For 7 crystals that contain phosphorus, the minimum direct gap and effective hole mass were calculated in CP2K 2026.2 at the PBEsol level and are listed below. All geometries come from an earlier relaxation with PBE. Mean atomic masses were derived from the formulas, not obtained from the calculations.

\begin{tabular}{lrrr}
\hline
crystal & minimum direct gap (eV) & hole mass (mₑ) & mean atomic mass (u) \\
\hline
KSn4P3O12 (R3c) & 3.71 & 2.042 & 39.9 \\
Al6GaP7 (R3m) & 1.99 & 0.416 & 32.0 \\
Al2AsP (C2) & 1.43 & 0.277 & 40.0 \\
AlGa4P5 (Cm) & 1.73 & 0.215 & 46.1 \\
Al2AsP (P2\_13) & 0.64 & 0.193 & 40.0 \\
Al3In3As2P4 (Cm) & 1.07 & 0.184 & 58.3 \\
AlIn4P5 (R3m) & 0.69 & 0.143 & 64.1 \\
\hline
\end{tabular}

Where mean atomic mass is higher, effective hole mass is usually smaller. Compare KSn4P3O12 with Al6GaP7. The mean atomic mass of KSn4P3O12 is higher (39.9 u against 32.0 u), yet its effective hole mass (2.042 mₑ) is larger than that of Al6GaP7 (0.416 mₑ). With a mean atomic mass of 39.9 u for KSn4P3O12 and 40.0 u for Al2AsP (C2), the two are close in mean atomic mass. Their effective hole masses, 2.042 mₑ and 0.277 mₑ, are not.